Crystals of three elements: effective electron mass, band gap and effective hole mass

Calculated effective electron mass, band gap and effective hole mass for 8 crystals of three elements. Method PBEsol, program SIESTA 5.4.2. Relaxation was done separately, with PBE.

```
crystal    structure  electron mass (mₑ)  band gap (eV)  hole mass (mₑ)
LuGaO3      P6_3/mmc               0.296           2.08             1.1
Si5SnC6         P3m1               0.446           0.76             0.6
YAl4N5          R-3m               0.460           0.30             0.4
CaAl2S4       spinel               0.493           2.40             1.8
Cs4Sb3As3         Cm               0.534           0.40             0.5
SiGeC14         Imm2               0.632           1.52             0.5
Hf5GeN8          I-4               0.674           1.69             1.6
Zr2GeO6        P-3m1               1.037           1.94             1.0
```

- Where the effective hole mass is larger, the band gap is mostly larger too.
- Si5SnC6 vs SiGeC14: the effective hole mass of Si5SnC6 is larger (0.6 mₑ vs 0.5 mₑ), its band gap smaller (0.76 eV vs 1.52 eV). Contrary to the trend.
- Range of band gap: from 0.30 eV for YAl4N5 to 2.40 eV for CaAl2S4.

Measured band gaps are usually larger than those from PBEsol.